The table lists the bulk modulus, elastic constant C44 and density of states near the Fermi level of 13 crystals of the CsCl type. All values were calculated with PBEsol in Quantum ESPRESSO 7.5.

| crystal | bulk modulus (GPa) | C44 (GPa) | DOS within 0.2 eV of the Fermi level (states/eV per atom) |
|---|---|---|---|
| VRe | 308.60 | 135.8 | 0.5 |
| HfRu | 215.50 | 85.7 | 0.2 |
| BeNi | 198.41 | 150.2 | 0.5 |
| AlPd | 171.95 | 89.5 | 0.3 |
| GaPd | 161.69 | 48.0 | 0.3 |
| HfCu | 147.21 | 44.9 | 1.5 |
| InPd | 138.49 | 56.9 | 0.3 |
| ZnAg | 117.56 | 67.8 | 0.2 |
| YAl | 67.31 | 70.4 | 0.4 |
| LaTl | 54.07 | 30.1 | 0.9 |
| LiTl | 33.15 | 27.7 | 0.3 |
| SrCd | 28.47 | 23.3 | 0.7 |
| BaZn | 26.05 | 22.1 | 0.7 |

The highest elastic constant C44 here is 150.2 GPa, for BeNi. The lowest is 22.1 GPa, for BaZn. A higher bulk modulus usually goes with a higher elastic constant C44 here. This is a tendency, not a strict rule. GaPd has a higher bulk modulus than YAl, at 161.69 GPa against 67.31 GPa. Yet its elastic constant C44 is lower, at 48.0 GPa against 70.4 GPa. Along AlPd 89.5 GPa, GaPd 48.0 GPa, InPd 56.9 GPa, only one element changes, each time to the next one down its group. The elastic constant C44 goes up at some steps and down at others.